Density, mean nearest-neighbour distance and formation energy in a set of crystals that contain scandium

For 12 crystals that contain scandium, the density, mean nearest-neighbour distance and formation energy were calculated with r2SCAN using VASP, and the results are given below.

| crystal | structure | density (g/cm³) | mean nearest-neighbour distance (Å) | formation energy (eV/atom) |
|---|---|---|---|---|
| SrSc2TiO6 | R32 | 4.208 | 1.97 | -3.3854 |
| ScVPb2O6 | P4/mmm | 7.960 | 2.09 | -2.2860 |
| Sc3Al2InN6 | P-1 | 5.000 | 2.10 | -1.4679 |
| YScAlInN4 | Pm | 5.590 | 2.10 | -1.2616 |
| Sc2GeTe2S2 | Imm2 | 4.532 | 2.58 | -1.1607 |
| LuScIn2N4 | Cm | 8.328 | 2.29 | -1.0243 |
| ScInN2 | Pmn2_1 | 5.174 | 2.12 | -0.9932 |
| LuScC3N6 | Cm | 4.444 | 1.41 | -0.9093 |
| ScGa2 | P6/mmm | 5.829 | 2.64 | -0.6231 |
| ScTaGa2Ni2 | Pmc2_1 | 9.020 | 2.49 | -0.4964 |
| Sc2GaAg | P4/mmm | 5.705 | 2.94 | -0.4956 |
| Sc8Te | P-62m | 3.662 | 3.06 | -0.3296 |

Crystals with a higher formation energy mostly have a larger mean nearest-neighbour distance as well. An exception is LuScC3N6, whose formation energy of -0.9093 eV/atom is higher than that of Sc3Al2InN6 (-1.4679 eV/atom), while its mean nearest-neighbour distance, 1.41 Å, is smaller than that of Sc3Al2InN6, 2.10 Å. Sc8Te has the highest formation energy in the table, -0.3296 eV/atom, and SrSc2TiO6 has the lowest, -3.3854 eV/atom.